Birefringence, bulk modulus and Poisson's ratio for a set of crystals that contain boron

For this part of the work we calculated the birefringence, bulk modulus and Poisson's ratio of 13 crystals that contain boron, using PBE as implemented in VASP, and the results are collected in the table below.

```json
[
  {"crystal": "BaSc2B2O7", "structure": "R32", "birefringence, extraordinary less ordinary index": -0.008, "bulk modulus (GPa)": 68.79, "Poisson's ratio": 0.388},
  {"crystal": "Ga3BAs4", "structure": "P-43m", "birefringence, extraordinary less ordinary index": 0.000, "bulk modulus (GPa)": 72.49, "Poisson's ratio": 0.222},
  {"crystal": "Al3BAs4", "structure": "P-43m", "birefringence, extraordinary less ordinary index": 0.000, "bulk modulus (GPa)": 77.12, "Poisson's ratio": 0.239},
  {"crystal": "BaScAlB2O7", "structure": "R3", "birefringence, extraordinary less ordinary index": -0.046, "bulk modulus (GPa)": 77.24, "Poisson's ratio": 0.371},
  {"crystal": "BaTiAlBO6", "structure": "R3", "birefringence, extraordinary less ordinary index": -0.193, "bulk modulus (GPa)": 89.47, "Poisson's ratio": 0.381},
  {"crystal": "Ga3BP4", "structure": "P-43m", "birefringence, extraordinary less ordinary index": 0.000, "bulk modulus (GPa)": 90.96, "Poisson's ratio": 0.218},
  {"crystal": "AlB3As4", "structure": "P-43m", "birefringence, extraordinary less ordinary index": 0.000, "bulk modulus (GPa)": 105.41, "Poisson's ratio": 0.193},
  {"crystal": "AlB3P4", "structure": "P-43m", "birefringence, extraordinary less ordinary index": 0.000, "bulk modulus (GPa)": 129.81, "Poisson's ratio": 0.188},
  {"crystal": "AlIn2BO6", "structure": "R32", "birefringence, extraordinary less ordinary index": -0.078, "bulk modulus (GPa)": 136.00, "Poisson's ratio": 0.331},
  {"crystal": "GaBO3", "structure": "R-3c", "birefringence, extraordinary less ordinary index": -0.117, "bulk modulus (GPa)": 182.26, "Poisson's ratio": 0.272},
  {"crystal": "B4P3N", "structure": "P-43m", "birefringence, extraordinary less ordinary index": 0.000, "bulk modulus (GPa)": 186.42, "Poisson's ratio": 0.132},
  {"crystal": "AlBN2", "structure": "P-4m2", "birefringence, extraordinary less ordinary index": 0.005, "bulk modulus (GPa)": 257.51, "Poisson's ratio": 0.220},
  {"crystal": "InB3N4", "structure": "P-43m", "birefringence, extraordinary less ordinary index": 0.000, "bulk modulus (GPa)": 261.51, "Poisson's ratio": 0.271}
]
```

The table suggests that a higher birefringence goes, more often than not, with a lower Poisson's ratio. The comparison between AlBN2 and B4P3N runs the other way. Although the birefringence of AlBN2 is higher, at 0.005 against 0.000, its Poisson's ratio is higher, at 0.220 against 0.132.